## Minimum direct gap, electron affinity, mean nearest-neighbour distance and ionisation energy, films with (010) faces

The minimum direct gap, electron affinity, mean nearest-neighbour distance and ionisation energy of 11 films with (010) faces were calculated with PBEsol, using GPAW 26.7.0, and are given in the table.

```
crystal           crystal structure                     film  minimum direct gap (eV)  electron affinity (eV)  mean nearest-neighbour distance (Å)  ionisation energy (eV)
BaCl2(010)                     Pnma                    7.0 Å                     5.17                   1.896                               2.9903                   7.064
Y4InN5(010)                    Immm                    9.7 Å                     0.81                   2.812                               2.3321                   3.558
BaSn2PbS4(010)                    –  12 Å, Pb at the surface                     1.74                   3.253                               2.6406                   4.946
TaAlO4(010)                    C2/c                    5.0 Å                     3.38                   3.676                               1.8370                   6.788
GaIn3Sb2As2(010)                 Cm                   11.0 Å                     0.49                   4.204                               2.5908                   4.698
Al4GaAs5(010)                    Cm                    8.0 Å                     1.28                   4.293                               2.4416                   5.320
PbTe(010)                 NiAs type                   15.5 Å                     0.21                   4.349                               3.1246                   4.554
SiGeP2(010)                      Cm                    3.5 Å                     0.99                   4.520                               2.2283                   5.040
In3Sb2P(010)                   Imm2                    6.7 Å                     0.65                   4.545                               2.6558                   4.806
Si2Ge3C(010)                     Cm                    7.2 Å                     0.36                   4.651                               2.0487                   4.809
Ta2O5(010)                        –   13 Å, O at the surface                     1.93                   4.735                               1.9235                   5.640
```

Of all entries, BaCl2(010) has the highest ionisation energy, 7.064 eV, and Y4InN5(010) the lowest ionisation energy, 3.558 eV. A higher ionisation energy generally goes with a larger minimum direct gap here, though not in every case. One exception: the ionisation energy of Si2Ge3C(010) is higher than that of Y4InN5(010), 4.809 eV against 3.558 eV, yet its minimum direct gap, 0.36 eV, is smaller than 0.81 eV. Ionisation energy averages 4.354 eV over the 3 crystals that contain indium and 5.520 eV over the remaining ones.